**Point defects in crystals that contain thallium: maximum gap near the Fermi level, defect formation energy and maximum shift of a host atom**

This table records the maximum gap near the Fermi level, defect formation energy and maximum shift of a host atom calculated for 7 point defects in crystals that contain thallium. VASP 6.6.1 was used with r2SCAN throughout.

```json
[
  {"crystal": "LaTlSe2", "crystal structure": "R-3m", "defect": "Se-on-Tl antisite, cell of 28 atoms", "max. gap near the Fermi level (eV)": 1.3, "defect formation energy (eV)": 3.30, "max. shift of a host atom (Å)": 0.0},
  {"crystal": "Tl3AsSe3", "crystal structure": "R3m", "defect": "As-on-Se antisite, cell of 28 atoms", "max. gap near the Fermi level (eV)": 0.4, "defect formation energy (eV)": 1.68, "max. shift of a host atom (Å)": 0.1},
  {"crystal": "YTlS2", "crystal structure": "R-3m", "defect": "S vacancy, cell of 27 atoms", "max. gap near the Fermi level (eV)": 1.2, "defect formation energy (eV)": 4.21, "max. shift of a host atom (Å)": 0.3},
  {"crystal": "TlPbI3", "crystal structure": "Cmcm", "defect": "I vacancy (site 2 of 2), cell of 29 atoms", "max. gap near the Fermi level (eV)": 1.2, "defect formation energy (eV)": 2.68, "max. shift of a host atom (Å)": 0.4},
  {"crystal": "Ba2TlPCl2", "crystal structure": "P-6m2", "defect": "Cl-on-P antisite, cell of 24 atoms", "max. gap near the Fermi level (eV)": 0.7, "defect formation energy (eV)": -3.16, "max. shift of a host atom (Å)": 0.7},
  {"crystal": "NaTlO2", "crystal structure": "R-3m", "defect": "Cu interstitial, cell of 29 atoms", "max. gap near the Fermi level (eV)": 0.5, "defect formation energy (eV)": 2.27, "max. shift of a host atom (Å)": 0.7},
  {"crystal": "InTlTe2", "crystal structure": "I4/mcm", "defect": "Te interstitial, cell of 33 atoms", "max. gap near the Fermi level (eV)": 0.6, "defect formation energy (eV)": 1.73, "max. shift of a host atom (Å)": 0.9}
]
```

Of the crystals in the table, the Se-on-Tl antisite in LaTlSe2 had the largest maximum gap near the Fermi level, at 1.3 eV, and the As-on-Se antisite in Tl3AsSe3 the smallest, at 0.4 eV. Where the maximum gap near the Fermi level was larger, the defect formation energy was usually higher too. The tendency did not hold for the Cl-on-P antisite in Ba2TlPCl2 and the Cu interstitial in NaTlO2. The Cl-on-P antisite in Ba2TlPCl2 had a maximum gap near the Fermi level of 0.7 eV and a defect formation energy of -3.16 eV, while the Cu interstitial in NaTlO2 had 0.5 eV and 2.27 eV, so the larger maximum gap near the Fermi level came with the lower defect formation energy. All defects were taken as neutral, with energies referred to atoms exchanged with the pure elements.